For 7 crystals of space group Imm2 we calculated the Young's modulus and transverse speed of sound with PBEsol, using the unnamed plane-wave code. The results are collected in the table below. The mean atomic mass is not a calculated quantity but follows directly from the chemical formula.

```
crystal	Young's modulus (GPa)	mean atomic mass (u)	transverse speed of sound (km/s)
In2BSb3	72.52	101.0	2.18
In3SbAsP	65.01	95.4	2.15
Ga3SbAsP	100.46	72.8	2.80
Al3SbAsP	93.30	51.4	3.20
YSc2In2N5	280.67	47.8	4.18
Al5As2P3	109.98	37.8	3.84
CuSi2P3	143.34	35.4	4.11
```

The highest transverse speed of sound in the table is that of YSc2In2N5 (4.18 km/s), and the lowest is that of In3SbAsP (2.15 km/s). A higher Young's modulus is, on the whole, accompanied by a higher transverse speed of sound. This tendency is not without exceptions. Ga3SbAsP has a higher Young's modulus than Al3SbAsP (100.46 GPa against 93.30 GPa), yet its transverse speed of sound is lower (2.80 km/s against 3.20 km/s).